The table below lists the lattice parameter a, transverse speed of sound and band gap of 7 crystals with the antifluorite structure, all calculated with optB88-vdW in VASP.

| crystal | a (Å) | transverse speed of sound (km/s) | band gap (eV) |
|---|---|---|---|
| Al2Au | 6.06 | 2.24 | 0.00 |
| Li2S | 5.71 | 4.53 | 3.46 |
| Li2Te | 6.51 | 2.36 | 2.57 |
| Li2O | 4.62 | 5.93 | 5.15 |
| Al2Co | 5.64 | 3.46 | 0.00 |
| Ga2Au | 6.21 | 1.25 | 0.00 |
| Li2Se | 6.01 | 3.08 | 3.05 |

The highest transverse speed of sound in the table belongs to Li2O (5.93 km/s), and the lowest to Ga2Au (1.25 km/s). The transverse speed of sound and the lattice parameter a broadly move in opposite directions here, with a higher transverse speed of sound typically paired with a smaller lattice parameter a.

Li2S and Al2Co break the pattern: Li2S has the higher transverse speed of sound of the two (4.53 km/s versus 3.46 km/s), and still its lattice parameter a (5.71 Å) is larger than that of Al2Co (5.64 Å). The series Li2O 5.93 km/s, Li2S 4.53 km/s, Li2Se 3.08 km/s, Li2Te 2.36 km/s replaces one element by the next heavier one in its group, and the transverse speed of sound decreases each time. If we separate out the 4 crystals that contain lithium, their mean transverse speed of sound is 3.98 km/s, against 2.32 km/s for the remainder of the table.